Listed below are density of states near the Fermi level and density of 10 crystals of three elements. Every value was calculated with PBEsol using VASP 6.6.1.

| crystal | DOS within 0.2 eV of the Fermi level (states/eV per atom) | density (g/cm³) |
|---|---|---|
| Ru5Si3Ge2 (P2/m) | 0.2 | 9.518 |
| MgCd4Ag5 (P4/mmm) | 0.2 | 9.326 |
| W2S3O3 (Cmmm) | 0.3 | 5.674 |
| CuAsTe2 (R-3m) | 0.4 | 7.345 |
| Ti3MoN4 (Cmmm) | 0.4 | 6.507 |
| TiGa2Ag (P4/mmm) | 0.4 | 7.874 |
| HfSiGe2 (P-4m2) | 0.5 | 6.031 |
| LaGe2Sn2 (P-3m1) | 0.6 | 6.690 |
| Hf2ZnC (P6_3/mmc) | 0.6 | 11.321 |
| ScNbPt2 (Amm2) | 0.7 | 13.025 |

With 13.025 g/cm³, ScNbPt2 has the highest density in the table, while W2S3O3 has the lowest, 5.674 g/cm³. Comparing the density of states near the Fermi level with the density row by row gives no clear pattern.